The following table gathers 8 crystals of two elements. For each of them, the volume per atom, band gap and electronic permittivity were obtained by calculation with revPBE in the unnamed code.

| crystal | structure | volume per atom (Å³) | band gap (eV) | electronic relative permittivity |
|---|---|---|---|---|
| HfO2 | Pbca | 12.01 | 4.04 | 4.85 |
| HfO2 | P4_2/nmc | 11.64 | 4.72 | 5.02 |
| HfO2 | fluorite | 11.21 | 3.79 | 5.28 |
| Ta2O5 | Cmmm | 14.28 | 2.23 | 5.34 |
| CaSe | rock salt | 27.27 | 2.23 | 5.47 |
| CaTe | rock salt | 33.73 | 1.71 | 6.39 |
| TiO2 | P4_2/mnm | 10.84 | 1.87 | 7.82 |
| MgTe | NiAs type | 27.33 | 0.93 | 8.83 |

The highest electronic permittivity in the table belongs to MgTe (8.83), the lowest to HfO2 (Pbca) (4.85). As a broad tendency, the crystals with the larger band gap are those with the lower electronic permittivity, but the tendency admits exceptions.

Compare HfO2 (P4_2/nmc) with HfO2 (Pbca). The band gap is 4.72 eV for HfO2 (P4_2/nmc) and 4.04 eV for HfO2 (Pbca), so that of HfO2 (P4_2/nmc) is larger. Even so, the electronic permittivity of HfO2 (P4_2/nmc), 5.02, is higher than that of HfO2 (Pbca), 4.85. Among the 3 crystals that contain hafnium, the mean electronic permittivity is 5.05. The remaining crystals have a mean of 6.77.

Calculations with revPBE usually give slightly larger volumes than measurement, and therefore slightly lower densities.